This table summarises the mean nearest-neighbour distance and Poisson's ratio of 13 crystals of space group C2/m that contain silicon. Each value comes from a SevenNet-0 calculation run in SevenNet 0.13.0.

| crystal | mean nearest-neighbour distance (Å) | Poisson's ratio |
|---|---|---|
| Co2NiRuSi8 | 2.316 | 0.453 |
| ZrNbSi4 | 2.548 | 0.346 |
| NbVSi4 | 2.591 | 0.344 |
| TaVSi4 | 2.590 | 0.343 |
| Zn4SiSnO8 | 1.924 | 0.340 |
| Ga2In2SiO8 | 1.866 | 0.332 |
| Al2In2SiO8 | 1.882 | 0.315 |
| Mg4SiSnO8 | 1.918 | 0.291 |
| Hf2SiGeO8 | 1.879 | 0.285 |
| ZrSi2GeO8 | 1.835 | 0.267 |
| Si2GeSnO8 | 1.841 | 0.267 |
| Al4SiO8 | 1.780 | 0.267 |
| MgSiO3 | 1.711 | 0.221 |

As a rule, though not in every case, the mean nearest-neighbour distance is larger where the Poisson's ratio is higher. The tendency does not hold for Co2NiRuSi8 and NbVSi4. The Poisson's ratio is 0.453 for Co2NiRuSi8 and 0.344 for NbVSi4, while the mean nearest-neighbour distance is 2.316 Å and 2.591 Å respectively, so the mean nearest-neighbour distance of Co2NiRuSi8 is smaller. The 9 crystals that contain oxygen have a mean Poisson's ratio of 0.287, compared with 0.371 for the rest. The Poisson's ratio ranges from 0.221 for MgSiO3 to 0.453 for Co2NiRuSi8.